# Calculated volume per atom and density of crystals that contain silver

The following table reports the volume per atom and density of 16 crystals that contain silver. All values were computed at the MACE-MPA-0 level with MACE.

```
crystal          structure  volume per atom (Å³)  density (g/cm³)
AgTcO4              I4_1/a                  15.1             4.95
Co2CuAg                 Cm                  13.1             9.17
TaAg3                Fm-3m                  17.6            11.89
Sr2AgO4             I4/mmm                  15.1             5.44
YAgO2                P-6m2                  16.3             5.83
Ti2Cr2CuAgS8          Imm2                  18.7             3.98
AlNi2Ag               P3m1                  13.7             7.67
CoAg2Sn            Heusler                  17.4             9.37
FeAg                  R-3m                  15.1             8.99
TaAl3Ag2              P4mm                  16.5             7.99
Ag3AsO4              P-43n                  15.3             6.27
AgAu               WC type                  18.0            14.10
KAgO          half-Heusler                  19.4             4.65
NiAgAsBr               R3m                  20.8             6.42
Ag2BiO3               Pnn2                  15.9             8.23
AgAu                  R-3m                  18.0            14.10
```

- The volume per atom is largest for NiAgAsBr (20.8 Å³) and smallest for Co2CuAg (13.1 Å³).
- A comparison of the volume per atom with the density reveals no clear trend for the crystals listed.
- Density follows directly from two quantities, the mean atomic mass and the volume per atom, as their ratio. When these are expressed in u and Å³, respectively, the factor 1.6605 converts the ratio to g/cm³.